**Elastic constant C11, effective electron mass, transverse speed of sound and minimum optical phonon frequency of crystals that contain boron**

This entry covers 13 crystals that contain boron. Their elastic constant C11, effective electron mass, transverse speed of sound and minimum optical phonon frequency come from PBEsol calculations run in Quantum ESPRESSO 7.5.

```
crystal,structure,C11 (GPa),electron mass (mₑ),transverse speed of sound (km/s),min. optical phonon at Γ (cm⁻¹)
AlBPN,P3m1,369.1,0.42,6.2,178
Al2GaBN4,I-42m,355.5,0.38,5.9,263
B6Sb,R-3m,386.6,0.22,5.6,160
AlBP2,R3m,198.2,0.32,5.2,130
GaBPN,P3m1,352.6,0.24,5.2,155
AlGaBP3,P3m1,173.9,0.40,4.3,81
MgHfB2O6,R-3,315.6,1.89,3.8,161
Al3BAs2P2,P3m1,151.5,0.16,3.8,65
GaBSbAs,R3m,169.1,0.29,3.2,70
In3BP4,P-43m,118.2,0.27,2.9,70
BPSe4,I-4,58.9,0.84,2.1,71
VBS4,I-4,33.4,0.73,2.1,70
LiGeBSe4,I-4,58.5,0.65,2.0,69
```

The transverse speed of sound mostly rises along with the elastic constant C11. MgHfB2O6 does not fit this tendency. Its elastic constant C11 is higher than that of AlGaBP3 (315.6 GPa against 173.9 GPa), yet its transverse speed of sound is lower (3.8 km/s against 4.3 km/s).